# On the mean nearest-neighbour distance and formation energy of crystals that contain silicon

Here we turn to 12 crystals that contain silicon. Their mean nearest-neighbour distance and formation energy, as listed in the table, come from calculations with PBEsol performed in VASP 6.6.1. As for the mean atomic mass, it follows from the formula alone and is not a product of the calculations.

| crystal | structure | mean atomic mass (u) | mean nearest-neighbour distance (Å) | formation energy (eV/atom) |
|---|---|---|---|---|
| SnGeSiC | Pmm2 | 57.9 | 2.1050 | 0.41 |
| TaSi3Ge3C | P3m1 | 61.9 | 2.2172 | 0.20 |
| NbSi7C8 | P3m1 | 24.1 | 1.9011 | −0.16 |
| CsRbLa2Si8 | C2 | 60.1 | 2.6638 | −0.18 |
| PdPt6Si2 | P-62m | 148.1 | 2.4862 | −0.29 |
| SrZrRu6Si4 | P6/mmm | 74.8 | 2.5169 | −0.46 |
| Ti3Ni3Si2B | P-62m | 43.0 | 2.3704 | −0.47 |
| TiPdIr2Si4 | Pm | 81.4 | 2.4638 | −0.50 |
| ZrHf3Si4 | Pmm2 | 92.4 | 2.7211 | −0.56 |
| VSi2 | P6_422 | 35.7 | 2.4713 | −0.59 |
| CeIr2Si2 | I4/mmm | 116.1 | 2.5469 | −1.06 |
| CaSiSnO5 | C2/c | 33.4 | 1.7992 | −2.62 |

Where the mean nearest-neighbour distance is larger, the mean atomic mass is usually higher too. A comparison of CsRbLa2Si8 with PdPt6Si2 runs the other way. With 2.6638 Å against 2.4862 Å, the mean nearest-neighbour distance of CsRbLa2Si8 is larger, while its mean atomic mass, 60.1 u against 148.1 u, is lower. No crystal in the table exceeds ZrHf3Si4 in mean nearest-neighbour distance (2.7211 Å), and none falls below CaSiSnO5 (1.7992 Å).